### A table of work function and density of states near the Fermi level for films with (110) faces

Each row of the table below is one of 8 films with (110) faces. The columns give the work function and density of states near the Fermi level, which we calculated with PBEsol in CP2K 2026.2. Before these calculations, the crystal structures had been relaxed with r2SCAN.

```
crystal           crystal structure    film  work function (eV)  DOS within 0.2 eV of the Fermi level (states/eV per atom)
TiTaC2(110)                  P4/mmm   8.8 Å               4.085                                                      0.224
TaC(110)                zinc blende  17.0 Å               4.167                                                      0.366
Al3NiCuPt(110)                 P4mm   4.2 Å               4.851                                                      0.509
Al5Co2NiIr2(110)               P2/m   7.9 Å               4.573                                                      0.604
VRu(110)                  CsCl type   8.4 Å               4.916                                                      1.047
W3Mo4(110)                     C2/m   4.3 Å               4.390                                                      1.125
TaW(110)                       Cmme   6.6 Å               4.161                                                      1.162
SrHf5(110)                     P2/m   8.3 Å               3.023                                                      1.361
```

We also compared the work function with the density of states near the Fermi level, but in this table the two showed no clear relation. We compared TaC(110) and TaW(110), which had nearly the same work function: 4.167 eV and 4.161 eV. Their density of states near the Fermi level came out clearly different, at 0.366 states/eV per atom and 1.162 states/eV per atom.